### Elastic constant C12 and formation energy in a set of crystals of space group P-6m2

We calculated the elastic constant C12 and formation energy of 19 crystals of space group P-6m2 with PET-OMat-S, using UPET. The table shows the results.

```
crystal	C12 (GPa)	formation energy (eV/atom)
Sc2MnSiN4	216.78	-0.84
Ta2WN3	202.95	-0.86
In2Ni3Cu	201.86	0.01
W2MoC3	197.53	-0.19
NiPd2IrGe2	194.38	-0.28
PtRu5	182.17	0.01
Co2NiCu	156.63	0.08
ZnCo6P4	139.72	-0.54
ZrNi6Si4	139.20	-0.67
AlAgAu4	136.45	-0.15
Al6CuRu	136.29	-0.26
VMoB4	120.45	-0.52
ScTaInC	76.28	-0.56
Ti4AlCdC2	73.11	-0.66
Hf7V	72.27	0.10
KMoAsCl2	61.89	-0.87
MgHfHg6	61.27	0.02
KTiAsCl2	44.03	-1.30
K6AsP	12.94	-0.28
```

The elastic constant C12 ranges from 12.94 GPa for K6AsP to 216.78 GPa for Sc2MnSiN4. No clear connection between the formation energy and the elastic constant C12 can be seen in this table. For the 3 crystals that contain arsenic, the mean elastic constant C12 comes to 39.62 GPa. The remaining crystals have a mean of 144.21 GPa.